**Overview of Poisson's ratio and shear modulus in crystals of two elements**

Each of the 12 crystals of two elements in the table was calculated with PW91 in GPAW, and the columns give the resulting Poisson's ratio and shear modulus.

```
crystal    structure  Poisson's ratio  shear modulus (GPa)
ScAl3     Cu3Au type            0.192                   66
Li3Pb          Fm-3m            0.237                   17
AlN         wurtzite            0.244                  121
Li3In          Fm-3m            0.258                   15
InSb     zinc blende            0.273                   20
InP      zinc blende            0.278                   32
PtMo3     Cu3Au type            0.307                  115
InN         wurtzite            0.309                   55
CdTe        wurtzite            0.334                   14
CdSe        wurtzite            0.354                   15
YPb3      Cu3Au type            0.413                    9
HgO         wurtzite            0.449                    8
```

The highest shear modulus in the table belongs to AlN (121 GPa), the lowest to HgO (8 GPa). The shear modulus generally runs against the Poisson's ratio: a higher Poisson's ratio mostly comes with a lower shear modulus.

Compare PtMo3 and Li3Pb: the Poisson's ratio is 0.307 for PtMo3 and 0.237 for Li3Pb, yet the shear modulus of PtMo3, 115 GPa, is higher than that of Li3Pb, 17 GPa. In Poisson's ratio, PtMo3 and InN are close, at 0.307 and 0.309, yet in shear modulus they are well apart, at 115 GPa and 55 GPa.